# Crystals that contain nickel: net spin moment per atom and formation energy

Calculations with r2SCAN, run in the unnamed plane-wave code, provide the net spin moment per atom and formation energy of the 15 crystals that contain nickel listed below. Unlike the other columns, the mean atomic mass is determined by the formula alone and was not calculated.

```
crystal            mean atomic mass (u)  net moment per atom (μB)  formation energy (eV/atom)
FeNi (P4/mmm)                     57.27                      1.76                       -0.10
MnCo5Ni2 (I4/mmm)                 58.37                      1.76                       -0.06
MnFeNi6 (Cmmm)                    57.87                      1.36                       -0.18
MnFeNi3Pd3 (Pmmm)                 75.77                      1.30                       -0.21
Co2NiPt5 (I4/mmm)                143.99                      0.85                       -0.14
CoNiPt4 (P4/nmm)                 149.66                      0.74                       -0.15
FeNiCl4 (Cmmm)                    42.72                      0.33                       -1.04
Ni2CuIr3 (P3m1)                  126.27                      0.32                        0.10
In2NiF4 (I4/mmm)                  52.05                      0.29                       -1.93
SrVNiAs2 (I-4m2)                  69.42                      0.23                       -0.85
NiAu2Pt (P-6m2)                  161.93                      0.20                        0.13
NiAsO4 (I4_1md)                   32.94                      0.17                       -1.18
NiAuF6 (P3)                       46.21                      0.16                       -1.48
BaNi4O8 (R-3m)                    38.47                      0.15                       -1.37
NiO (R-3m)                        37.35                      0.00                       -1.17
```

As a rule, those crystals whose formation energy is higher also have a mean atomic mass that is higher. Not every crystal fits. FeNi has a higher formation energy than MnFeNi3Pd3 (-0.10 eV/atom against -0.21 eV/atom), but a lower mean atomic mass (57.27 u against 75.77 u). NiO and In2NiF4 also run against the tendency: the formation energy is higher for NiO, at -1.17 eV/atom compared with -1.93 eV/atom, while the mean atomic mass of NiO, 37.35 u, is lower than that of In2NiF4, 52.05 u.